**Computed band gap and ionisation energy for a set of films that contain sulfur**

The following table reports the band gap and ionisation energy of 10 films that contain sulfur. All values were computed at the SCAN level with VASP. Structural relaxation had been carried out beforehand using r2SCAN.

\begin{tabular}{lrrrr}
\hline
crystal & crystal structure & film & band gap (eV) & ionisation energy (eV) \\
\hline
Li2SO4(001) & P2\_1/c & 7.9 Å & 6.49 & 7.32 \\
ZrHfS4(100) & I-4m2 & 5.1 Å & 1.61 & 6.53 \\
Ag2SO4(010) & Fddd & 14.2 Å & 1.59 & 6.39 \\
CdS(110) & zinc blende & 8.2 Å & 2.04 & 6.29 \\
ZnS(10-10) & wurtzite & 13.1 Å & 2.75 & 6.24 \\
InAgS2(010) & Pna2\_1 & 8.2 Å & 1.61 & 6.10 \\
Cd2HgTe2S(010) & Imm2 & 6.7 Å & 1.17 & 5.32 \\
TlS(101) & I4/mcm & 7.7 Å & 1.49 & 5.26 \\
YbS(001) & rock salt & 17.0 Å & 2.21 & 5.25 \\
RbKS3(100) & Cmc2\_1 & 14.7 Å & 1.70 & 4.82 \\
\hline
\end{tabular}

A comparison of the band gap with the ionisation energy reveals no clear trend for the crystals listed. Of all entries, Li2SO4(001) shows the largest band gap, 6.49 eV, and Cd2HgTe2S(010) the smallest, 1.17 eV.